# Calculated net spin moment per atom and formation energy of crystals that contain oxygen

The table lists the calculated net spin moment per atom and formation energy of 8 crystals that contain oxygen, obtained with PBE+U in VASP 6.6.1. Mean atomic masses are taken from the formulas, not from the calculations.

```
crystal,structure,net moment per atom (μB),mean atomic mass (u),formation energy (eV/atom)
Sr2YNi3O7,Pmm2,0.000,42.5,-2.242
Sr2CoReO6,I4/m,0.000,51.6,-2.473
Co4SO7,I-4m2,0.000,31.6,-1.067
SrNi2Ge2O8,P-3c1,0.000,36.8,-1.815
Fe2PbSb3O8,Ama2,0.071,58.0,-1.686
SrVGeO5,C2/c,0.125,36.4,-2.668
Ca2Al3NiO8,P2_1,0.214,24.8,-2.962
Ca2Mn2O5,Pbam,0.889,30.0,-2.590
```

Crystals with a larger net spin moment per atom tend to have a lower formation energy. Compared with Sr2CoReO6, Fe2PbSb3O8 has the larger net spin moment per atom (0.071 μB against 0.000 μB), yet its formation energy is higher, at -1.686 eV/atom against -2.473 eV/atom. For the 4 crystals that contain strontium, the mean net spin moment per atom is 0.031 μB, compared with 0.293 μB for the rest.